**Elastic constant C11, formation energy, mean nearest-neighbour distance and elastic constant C33 of crystals of space group P4/mmm: calculated values**

For 10 crystals of space group P4/mmm, the elastic constant C11, formation energy, mean nearest-neighbour distance and elastic constant C33 were computed with PET-MAD-S 1.6 in UPET 0.3.1, and the results appear in the table.

```
crystal    C11 (GPa)  formation energy (eV/atom)  mean nearest-neighbour distance (Å)  C33 (GPa)
NbZn           216.4                     −0.1301                               2.8132      203.7
Nb6PtRh        131.1                     −0.1652                               2.7457      201.9
Pt5PbSb        190.5                     −0.1158                               2.8042      183.6
NbAu3          208.2                     −0.1113                               2.8851      163.9
LiCu4As2P       56.6                     −0.0317                               2.3808      124.1
Pb2SbI          49.9                     −0.2052                               3.2436       94.2
CdHgTeS        106.8                     −0.2722                               2.8781       79.3
KBr2Cl          20.1                     −1.1981                               2.6963       54.3
CsSnICl2        47.5                     −1.4897                               3.0846       48.3
CsGeI2Br        44.2                     −1.1564                               3.1099       44.1
```

At one end of the range was NbZn, with an elastic constant C33 of 203.7 GPa. At the other was CsGeI2Br, with 44.1 GPa. Where the elastic constant C33 was higher, the elastic constant C11 was usually higher too.

The tendency did not hold for Nb6PtRh and NbAu3. Although Nb6PtRh had the higher elastic constant C33, 201.9 GPa against 163.9 GPa, its elastic constant C11 was lower (131.1 GPa against 208.2 GPa). Among the 3 crystals that contain niobium, the elastic constant C33 averaged 189.8 GPa, against 89.7 GPa among the rest. NbZn and Nb6PtRh had nearly the same elastic constant C33, 203.7 GPa and 201.9 GPa, but clearly different elastic constants C11: 216.4 GPa and 131.1 GPa.

Calculations of this kind did not show whether all of these crystals could actually be made, and some of them existed only on paper.